Listed below are 14 crystals that contain selenium together with their minimum direct gaps. These values were obtained from PBE+D3(BJ) calculations in GPAW 26.7.0. Structural relaxation was carried out in advance with r2SCAN, not with the method used for the values reported here. The mean atomic mass is not a calculated result. It follows directly from the chemical formula.

\begin{tabular}{lrrr}
\hline
crystal & structure & mean atomic mass (u) & minimum direct gap (eV) \\
\hline
Cd2TeSe & P3m1 & 108 & 0.2 \\
BeSe & zinc blende & 44 & 4.2 \\
MgSe & wurtzite & 52 & 2.7 \\
Cd3TeSeS & Imm2 & 96 & 0.5 \\
MgSe & zinc blende & 52 & 2.6 \\
Mg3Zn3Cd2Se8 & Cmm2 & 70 & 1.5 \\
CdSe & wurtzite & 96 & 0.6 \\
CaMg2CdSe4 & Cm & 65 & 2.0 \\
Na4SeS & P4/mmm & 34 & 2.3 \\
MgCdSe2 & R3m & 74 & 1.3 \\
K6ZnSe4 & P6\_3mc & 56 & 1.7 \\
BiPSe4 & Cmcm & 93 & 0.3 \\
Cd2TeSe & R3m & 108 & 0.2 \\
BiSbSe4 & Cmcm & 108 & 0.3 \\
\hline
\end{tabular}

Averaged over the 3 crystals that contain tellurium, the minimum direct gap is 0.3 eV. For the others, the average is 1.8 eV. As a rule, though not without exceptions, the crystals with the higher mean atomic mass are those with the smaller minimum direct gap. One exception is MgSe (wurtzite), compared with Na4SeS. Although the mean atomic mass of MgSe (wurtzite) is higher (52 u against 34 u), its minimum direct gap (2.7 eV) is larger than that of Na4SeS (2.3 eV).